**Formation energy, bulk modulus and mean nearest-neighbour distance calculated for crystals that contain arsenic**

Using CP2K, the formation energy, bulk modulus and mean nearest-neighbour distance were calculated at the rev-vdW-DF2 level for 6 crystals that contain arsenic, and the values are summarised in the following table.

```json
[
  {"crystal": "As2SeS2 (Cm)", "formation energy (eV/atom)": -0.1980, "bulk modulus (GPa)": 32.4, "mean nearest-neighbour distance (Å)": 2.46},
  {"crystal": "PtAs2 (Pa-3)", "formation energy (eV/atom)": -0.4594, "bulk modulus (GPa)": 136.4, "mean nearest-neighbour distance (Å)": 2.49},
  {"crystal": "AlGaSbAs (R3m)", "formation energy (eV/atom)": -0.2433, "bulk modulus (GPa)": 52.7, "mean nearest-neighbour distance (Å)": 2.54},
  {"crystal": "RuSbAs (Pmn2_1)", "formation energy (eV/atom)": -0.1699, "bulk modulus (GPa)": 127.3, "mean nearest-neighbour distance (Å)": 2.54},
  {"crystal": "PtAs2 (CdI2 type)", "formation energy (eV/atom)": -0.1469, "bulk modulus (GPa)": 86.0, "mean nearest-neighbour distance (Å)": 2.56},
  {"crystal": "SrCaAsCl (Pmmm)", "formation energy (eV/atom)": -1.7185, "bulk modulus (GPa)": 38.8, "mean nearest-neighbour distance (Å)": 2.92}
]
```

We find no evident correlation between the formation energy and the mean nearest-neighbour distance across these crystals. Values of the mean nearest-neighbour distance range from 2.46 Å for As2SeS2 to 2.92 Å for SrCaAsCl.